Calculated mean nearest-neighbour distance, band gap and density of states near the Fermi level of 14 crystals that contain bromine are collected in the table. All values were obtained with PBE+D3(BJ) in GPAW.

| crystal | structure | mean nearest-neighbour distance (Å) | band gap (eV) | DOS within 0.2 eV of the Fermi level (states/eV per atom) |
|---|---|---|---|---|
| WMoBr2N2 | P-6m2 | 2.3550 | 0.00 | 0.707 |
| TaAsBr | R3m | 2.6034 | 0.00 | 0.961 |
| VSbP2Br2 | P-6m2 | 2.6459 | 0.00 | 0.570 |
| GaAuBr4 | Cmmm | 2.6118 | 0.00 | 0.183 |
| VBiP2Br2 | P-6m2 | 2.6718 | 0.00 | 0.550 |
| NbPBr | P3m1 | 2.5431 | 0.00 | 0.887 |
| TaAsBr | P-6m2 | 2.6736 | 0.00 | 0.547 |
| VTlP2Br2 | P-6m2 | 2.6663 | 0.00 | 0.502 |
| GaSbBr | P-3m1 | 2.8388 | 0.00 | 0.412 |
| Hf2As2IBr | Pmm2 | 2.7048 | 0.00 | 0.096 |
| TiBr3 | R-3 | 2.5701 | 0.00 | 0.716 |
| ReMoP2Br2 | P-6m2 | 2.5161 | 0.00 | 0.623 |
| CuHgBr2 | P-4m2 | 2.8350 | 0.00 | 0.595 |
| Ru2Br5Cl | Amm2 | 2.4511 | 0.00 | 0.735 |

The mean nearest-neighbour distance spans from 2.3550 Å for WMoBr2N2 to 2.8388 Å for GaSbBr. Where the mean nearest-neighbour distance is larger, the density of states near the Fermi level is usually lower.

Compared with GaAuBr4, CuHgBr2 has a larger mean nearest-neighbour distance (2.8350 Å against 2.6118 Å) but a higher density of states near the Fermi level (0.595 states/eV per atom against 0.183 states/eV per atom), contrary to the trend. Although their mean nearest-neighbour distance is almost equal, at 2.6034 Å for TaAsBr (R3m) and 2.6118 Å for GaAuBr4, the two differ clearly in density of states near the Fermi level: 0.961 states/eV per atom against 0.183 states/eV per atom.